## Computed minimum direct gaps across crystals that contain antimony

The values below are minimum direct gaps of 9 crystals that contain antimony, computed with RPBE as implemented in GPAW 26.7.0. A prior relaxation with PBEsol provided the crystal structures for these calculations. Unlike the other columns, the mean atomic mass comes directly from the formula, not from the calculations.

```json
[
  {"crystal": "BiSb3Te4Se2", "structure": "Cm", "minimum direct gap (eV)": 0.20, "mean atomic mass (u)": 124},
  {"crystal": "Li7SbO6", "structure": "R3", "minimum direct gap (eV)": 4.01, "mean atomic mass (u)": 19},
  {"crystal": "LiSbS2", "structure": "R-3m", "minimum direct gap (eV)": 1.01, "mean atomic mass (u)": 48},
  {"crystal": "Al2Ga4SbP5", "structure": "Cm", "minimum direct gap (eV)": 0.77, "mean atomic mass (u)": 51},
  {"crystal": "AuW2SbO8", "structure": "P2", "minimum direct gap (eV)": 1.44, "mean atomic mass (u)": 68},
  {"crystal": "SbAsTe2S", "structure": "Cm", "minimum direct gap (eV)": 0.42, "mean atomic mass (u)": 97},
  {"crystal": "Al2In4Sb2AsP3", "structure": "Cm", "minimum direct gap (eV)": 0.42, "mean atomic mass (u)": 77},
  {"crystal": "Al5Ga2InSb2As6", "structure": "Pm", "minimum direct gap (eV)": 0.74, "mean atomic mass (u)": 68},
  {"crystal": "NaSbF6", "structure": "Fm-3m", "minimum direct gap (eV)": 4.89, "mean atomic mass (u)": 32}
]
```

The largest minimum direct gap in the table belongs to NaSbF6 (4.89 eV), the smallest to BiSb3Te4Se2 (0.20 eV). The mean atomic mass generally runs against the minimum direct gap: a larger minimum direct gap mostly comes with a lower mean atomic mass.

Compare AuW2SbO8 and Al2Ga4SbP5: the minimum direct gap is 1.44 eV for AuW2SbO8 and 0.77 eV for Al2Ga4SbP5, yet the mean atomic mass of AuW2SbO8, 68 u, is higher than that of Al2Ga4SbP5, 51 u. The mean minimum direct gap is 0.53 eV among the 3 crystals that contain arsenic and 2.05 eV among the others. Whether each of these crystals can be made is not shown by calculations of this kind. Some of them exist only on paper.